Table of work function and density of states near the Fermi level for films with (101) faces

Below are the work function and density of states near the Fermi level of 9 films with (101) faces. These were computed, not measured. We used PBEsol as run in CP2K 2026.2. We did not relax the structures here. That had been done earlier with r2SCAN.

| crystal | crystal structure | film | work function (eV) | DOS within 0.2 eV of the Fermi level (states/eV per atom) |
|---|---|---|---|---|
| Al2Cu(101) | I4/mcm | 5.6 Å | 4.522 | 0.4 |
| BaIr2B2(101) | I4/mmm | 7.4 Å | 4.305 | 0.5 |
| BaRu2As2(101) | I4/mmm | 11.8 Å | 4.254 | 0.7 |
| WMo8(101) | I4/mmm | 8.9 Å | 4.053 | 0.9 |
| TiNb2Mo3(101) | P4/mmm | 12.0 Å | 3.785 | 1.1 |
| Nb2Ni(101) | I4/mcm | 11.4 Å | 4.234 | 1.2 |
| NbRh(101) | P4/mmm | 6.8 Å | 4.769 | 1.2 |
| NiMo2(101) | I4/mcm | 9.2 Å | 4.744 | 1.2 |
| Zr2Rh(101) | I4/mcm | 4.2 Å | 3.761 | 1.3 |

No clear pattern connected work function with density of states near the Fermi level among these crystals. By work function, BaRu2As2(101) and Nb2Ni(101) were almost twins, with 4.254 eV and 4.234 eV. By density of states near the Fermi level they were not, with 0.7 states/eV per atom and 1.2 states/eV per atom.